**Mean nearest-neighbour distance, density and lattice parameter c: values for crystals of space group P4/mnc**

The table below gives the mean nearest-neighbour distance, density and lattice parameter c of 6 crystals of space group P4/mnc, all calculated with MACE-MPA-0 in MACE.

\begin{tabular}{lrrr}
\hline
crystal & mean nearest-neighbour distance (Å) & density (g/cm³) & c (Å) \\
\hline
Ag2SnCl6 & 2.52 & 3.411 & 8.14 \\
Na2SnCl6 & 2.56 & 2.429 & 9.07 \\
Rb2SnCl6 & 2.70 & 2.911 & 10.60 \\
K2SnCl6 & 2.66 & 2.489 & 10.61 \\
K2SnBr6 & 2.84 & 3.437 & 11.17 \\
K2SnI6 & 3.10 & 3.963 & 12.27 \\
\hline
\end{tabular}

On the whole, the mean nearest-neighbour distance is larger where the density is higher. Compared with K2SnCl6, Ag2SnCl6 has the higher density (3.411 g/cm³ against 2.489 g/cm³) and yet the smaller mean nearest-neighbour distance (2.52 Å against 2.66 Å).